### The formation energy and net spin moment per atom outside the frozen 4f shells of selected crystals that contain tin, as calculated

What follows is a table of formation energy and net spin moment per atom outside the frozen 4f shells for 8 crystals that contain tin, computed with VASP 6.6.1 at the PBE level. The mean atomic mass is included for reference and comes from the formula, not from the calculations.

```
crystal	structure	formation energy (eV/atom)	net moment per atom, without frozen 4f (μB)	mean atomic mass (u)
Dy6Co3Sn14	Pmm2	-0.451	0.000	122.3
Tb2Ni2Sn	P4/mbm	-0.590	0.000	110.8
Dy3Co4Sn4	Immm	-0.362	0.411	108.9
PrMn5Sn	Pnma	0.040	0.513	76.3
NdFe6Ge5Sn	Cmcm	-0.211	0.915	73.9
HoMn6Sn6	P6/mmm	-0.121	0.988	92.8
TbFe6Sn6	Cmcm	-0.108	1.001	92.8
TmMn6Ga2Sn4	P6/mmm	-0.154	1.052	85.6
```

Across the table, crystals with a larger net spin moment per atom outside the frozen 4f shells tend to have a higher formation energy as well, although the trend is not strict. One departure from this trend is TmMn6Ga2Sn4: its net spin moment per atom outside the frozen 4f shells of 1.052 μB is larger than that of PrMn5Sn (0.513 μB), yet its formation energy, −0.154 eV/atom, is lower than the 0.040 eV/atom of PrMn5Sn. Of all entries, PrMn5Sn has the highest formation energy, at 0.040 eV/atom, while Tb2Ni2Sn has the lowest formation energy, at −0.590 eV/atom. Splitting the table into the 3 crystals that contain manganese and all others gives mean formation energies of −0.078 eV/atom and −0.344 eV/atom, respectively.